Calculations with HSE06 in the unnamed code give the volume per atom, band gap and formation energy of 11 crystals that contain zinc, collected in the table.

```
crystal      structure  volume per atom (Å³)  band gap (eV)  formation energy (eV/atom)
CaZnTe2          P-31m                  28.5           0.00                       -0.96
LaZnAuSb2         P3m1                  27.9           0.20                       -0.71
Mg2Zn3TeSe4        R3m                  25.7           1.53                       -0.98
ZnCd5Se6            C2                  24.8           0.89                       -0.65
LaZnSi        P6_3/mmc                  22.6           0.00                       -0.72
Y3Zn2Pd         P4/mmm                  22.6           0.00                       -0.62
MgScZn2        Heusler                  17.9           0.00                       -0.31
V2Zn5Al           C222                  15.1           0.00                       -0.11
ZrZnN2            P3m1                  12.2           3.24                       -1.02
ZnGa3N4          P-43m                  11.5           0.00                       -0.16
HfTiZn2O6           R3                  10.9           4.87                       -2.61
```

In most cases, the formation energy is lower where the band gap is larger. ZnCd5Se6 departs from this trend: its band gap of 0.89 eV exceeds the 0.00 eV of CaZnTe2, yet its formation energy of -0.65 eV/atom is higher than the -0.96 eV/atom of CaZnTe2. At the extremes of formation energy lie V2Zn5Al, with -0.11 eV/atom, and HfTiZn2O6, with -2.61 eV/atom.